## Films with (110) faces: work function, mean nearest-neighbour distance and maximum atomic spin moment

Take 6 films with (110) faces. Their work function, mean nearest-neighbour distance and maximum atomic spin moment were worked out with AM05 in SIESTA, and that is what the table shows.

```
crystal          crystal structure                    film  work function (eV)  mean nearest-neighbour distance (Å)  max. spin moment of an atom (μB)
FeNi2SiGe2(110)                  –  8 Å, Fe at the surface                 4.3                                2.326                             2.874
VNi2SiGe2(110)                   –   8 Å, V at the surface                 4.1                                2.338                             1.655
VFe(110)                 CsCl type                   8.0 Å                 4.2                                2.371                             0.352
Fe(110)                        bcc                   9.9 Å                 4.7                                2.402                             2.481
MnCoNiPd(110)                 Pmm2                   4.3 Å                 4.7                                2.403                             3.696
FeNi(110)                   P4/mmm                   5.2 Å                 4.4                                2.433                             2.912
```

Of all the crystals here, the maximum atomic spin moment is largest for MnCoNiPd(110) (3.696 μB) and smallest for VFe(110) (0.352 μB). There is a tendency here: where the maximum atomic spin moment is larger, the work function is usually larger too. An exception is FeNi(110): its maximum atomic spin moment is larger than that of Fe(110) (2.912 μB against 2.481 μB), yet its work function is smaller (4.4 eV against 4.7 eV).